# Point defects in crystals that contain iodine: calculated defect formation energy and maximum gap near the Fermi level

The table lists the defect formation energy and maximum gap near the Fermi level of 10 point defects in crystals that contain iodine, calculated at the r2SCAN level with GPAW 26.7.0.

| crystal | crystal structure | defect | defect formation energy (eV) | max. gap near the Fermi level (eV) |
|---|---|---|---|---|
| CuI | zinc blende | I interstitial, cell of 33 atoms | 2.5 | 1.57 |
| TlPbI3 | Cmcm | I vacancy (site 2 of 2), cell of 29 atoms | 2.7 | 1.14 |
| CsK3IBr3 | Pm-3m | Cs vacancy, cell of 31 atoms | 5.3 | 4.75 |
| Cs2SnI6 | Fm-3m | Ne interstitial, cell of 37 atoms | 0.3 | 2.28 |
| RbAuIBr2 | P-1 | Rb interstitial, cell of 31 atoms | -2.3 | 1.28 |
| SrCaAsI | Pmm2 | Sr vacancy, cell of 31 atoms | 3.3 | 0.91 |
| CsRbICl | P4mm | Rb vacancy, cell of 31 atoms | 4.7 | 4.76 |
| Sr2H3I | P-3m1 | H vacancy (12-fold site), cell of 23 atoms | 1.1 | 1.89 |
| Y3C2I | P-3m1 | Y vacancy (6-fold site), cell of 23 atoms | 7.7 | 0.40 |
| BaIF | P4/nmm | F interstitial, cell of 25 atoms | -1.1 | 3.83 |

Among the crystals considered, the Rb vacancy in CsRbICl has the largest maximum gap near the Fermi level (4.76 eV), while the Y vacancy in Y3C2I has the smallest (0.40 eV). No consistent trend connects the defect formation energy with the maximum gap near the Fermi level in the present data. For the 3 entries that contain caesium, the mean maximum gap near the Fermi level amounts to 3.93 eV, as against 1.57 eV for the rest. The energies listed correspond to neutral defects, with the pure elements serving as the reservoir for exchanged atoms.